The table below contains 8 copper vacancies. For each of them it gives the defect formation energy and maximum shift of a host atom, which were calculated with PBEsol using VASP.

| crystal | crystal structure | defect | defect formation energy (eV) | max. shift of a host atom (Å) |
|---|---|---|---|---|
| Al3Ni2Cu | Cmmm | Cu vacancy, cell of 23 atoms | 0.4 | 0.111 |
| Mg3Cu8Pd | P-4m2 | Cu vacancy (6-fold site), cell of 23 atoms | 1.2 | 0.136 |
| LaCu5 | P6/mmm | Cu vacancy (6-fold site), cell of 35 atoms | 0.8 | 0.173 |
| MgCuSb | I-4m2 | Cu vacancy, −1.5% biaxial strain in the (001) plane, cell of 23 atoms | 0.1 | 0.231 |
| AlCu | C2/m | Cu vacancy (site 2 of 3), cell of 29 atoms | 0.5 | 0.273 |
| ZnNiCu2 | P4/mmm | Cu vacancy, −1.6% biaxial strain in the (001) plane, cell of 31 atoms | 1.2 | 0.069 |
| Ti2CuW2 | Cm | Cu vacancy, cell of 24 atoms | 1.8 | 0.090 |
| TiAl8Cu2Rh | P422 | Cu vacancy (site 1 of 2), cell of 23 atoms | 1.6 | 0.073 |

The maximum shift of a host atom and the defect formation energy tend to run in opposite directions here: a larger maximum shift of a host atom usually comes with a lower defect formation energy. Compare the Cu vacancy in LaCu5 with the Cu vacancy in Al3Ni2Cu. Although the Cu vacancy in LaCu5 has the larger maximum shift of a host atom (0.173 Å, against 0.111 Å for the Cu vacancy in Al3Ni2Cu), its defect formation energy of 0.8 eV is higher than the 0.4 eV of the Cu vacancy in Al3Ni2Cu. The Cu vacancy in Ti2CuW2 has the highest defect formation energy in this set, 1.8 eV, while the Cu vacancy in MgCuSb has the lowest, 0.1 eV. The defects are neutral, and their energies are for atoms exchanged with the pure elements.